The table lists formation energy and lattice parameter b for 10 crystals of space group P1 that contain arsenic, calculated with MACE-MPA-0 in MACE 0.3.16.

```
crystal         formation energy (eV/atom)  b (Å)
In6Sb2As2PN                          -0.08   7.43
GaIn5As4N2                           -0.10   6.93
Al5Sb3AsP                            -0.29   7.27
AlGa2In3As6                          -0.30   7.31
Ga6In2SbAsP6                         -0.33   8.11
Al5Sb2AsP2                           -0.38   7.08
Al3Ga2InAs6                          -0.39   7.10
Al2Ga4As5P                           -0.41   6.97
Bi6Sb2AsPCl2O8                       -1.05   7.81
Ta2SbAsO8                            -2.31   5.69
```

- Of all entries, In6Sb2As2PN has the highest formation energy and Ta2SbAsO8 the lowest formation energy, at -0.08 eV/atom and -2.31 eV/atom.
- Here the formation energy says little about the lattice parameter b.
- The 5 crystals that contain indium have a mean formation energy of -0.24 eV/atom, the others one of -0.89 eV/atom.